Listed below are 7 oxygen vacancies together with their gap between filled and empty levels and maximum shift of a host atom, each obtained from a PBEsol calculation in the unnamed code.

\begin{tabular}{lrrrr}
\hline
crystal & crystal structure & defect & gap between filled and empty levels (eV) & max. shift of a host atom (Å) \\
\hline
Si3Sn9O16 & C222 & O vacancy (site 5 of 6), cell of 27 atoms & 0.0 & 0.365 \\
ScAl3O6 & R3 & O vacancy (site 1 of 2), cell of 39 atoms & 2.6 & 0.061 \\
Na6WSnO8 & P2 & O vacancy (site 4 of 4), cell of 31 atoms & 1.7 & 0.390 \\
MgZnO2 & Cm & O vacancy (site 3 of 8), cell of 31 atoms & 1.5 & 0.237 \\
CdSnO3 & R32 & O vacancy (4-fold site), cell of 29 atoms & 0.0 & 0.412 \\
Zr2HfTiO8 & C222 & O vacancy (next to 1 Ti and 2 Zr), cell of 35 atoms & 0.4 & 0.099 \\
NaV3O8 & P2\_1/m & O vacancy (site 6 of 8), cell of 47 atoms & 0.0 & 0.531 \\
\hline
\end{tabular}

On balance, a larger maximum shift of a host atom goes with a smaller gap between filled and empty levels in this set. The O vacancy in Na6WSnO8 and the O vacancy in Zr2HfTiO8 illustrate an exception: the maximum shift of a host atom of the O vacancy in Na6WSnO8 (0.390 Å) is larger than that of the O vacancy in Zr2HfTiO8 (0.099 Å), but the gap between filled and empty levels of the O vacancy in Na6WSnO8 (1.7 eV) is larger than that of the O vacancy in Zr2HfTiO8 (0.4 eV).